This table holds ionisation energy, electron affinity and surface energy for 10 films with (100) faces. The values come from PBE calculations run in Quantum ESPRESSO 7.5.

\begin{tabular}{lrrrrr}
\hline
crystal & crystal structure & film & ionisation energy (eV) & electron affinity (eV) & surface energy (J/m²) \\
\hline
SrHfO3(100) & I4/mcm & 11.6 Å & 5.9 & 2.185 & 1.157 \\
AlGaO3(100) & C2/m & 11.9 Å & 7.1 & 3.999 & 0.414 \\
Ga2AsP(100) & Pmn2\_1 & 7.9 Å & 5.3 & 3.772 & 0.536 \\
ZrTiO4(100) & I-4m2 & 7.8 Å & 6.8 & 3.836 & 0.568 \\
Ga2SbP(100) & Pmn2\_1 & 8.3 Å & 5.1 & 3.827 & 0.374 \\
In2TeS(100) & Pmn2\_1 & 8.5 Å & 5.3 & 4.144 & 0.327 \\
Al2GaP2N(100) & I-4m2 & 7.3 Å & 5.0 & 4.133 & 0.767 \\
ZrO2(100) & I4\_1/amd & 10.1 Å & 6.5 & 2.774 & 0.921 \\
SrAgSeF(100) & P4/nmm & 10.5 Å & 3.8 & 3.115 & 0.602 \\
Cd5TeSe4(100) & I-4m2 & 8.9 Å & 5.5 & 4.332 & 0.247 \\
\hline
\end{tabular}

Of all entries, Cd5TeSe4(100) has the largest electron affinity (4.332 eV) and SrHfO3(100) the smallest electron affinity (2.185 eV). Crystals with a larger electron affinity mostly have a lower surface energy. The tendency does not hold for Al2GaP2N(100) and Ga2AsP(100). The electron affinity of Al2GaP2N(100) is larger, at 4.133 eV against 3.772 eV, but its surface energy is higher: 0.767 J/m² against 0.536 J/m². Of the crystals in the table, 4 contain oxygen. Their mean electron affinity is 3.199 eV, and that of the others is 3.887 eV.